This table covers 7 films with (100) faces that contain sulfur. The columns give surface energy, electron affinity and band gap, calculated with r2SCAN in VASP.

```
crystal	crystal structure	film	surface energy (J/m²)	electron affinity (eV)	band gap (eV)
CdAg2SiS4(100)	I-42m	13.8 Å	0.7	5.16	1.08
CdHg4S5(100)	Imm2	6.2 Å	0.3	4.51	1.30
TlS(100)	I4/mcm	7.7 Å	0.2	4.36	1.69
Ag2S3(100)	Fdd2	15.0 Å	0.5	4.31	1.16
CuAsS(100)	Pnma	5.6 Å	0.5	4.13	0.49
Pb4Te3S(100)	C2/m	14.5 Å	0.4	4.11	1.26
Pb4TeSeS2(100)	C2/m	14.1 Å	0.4	4.09	1.45
```

TlS(100) has the largest band gap in the table, 1.69 eV. The smallest band gap belongs to CuAsS(100), with 0.49 eV. Crystals with a larger band gap mostly have a lower surface energy. CdAg2SiS4(100) does not follow this. Its band gap is larger than that of CuAsS(100), 1.08 eV against 0.49 eV. Yet its surface energy is higher: 0.7 J/m² against 0.5 J/m².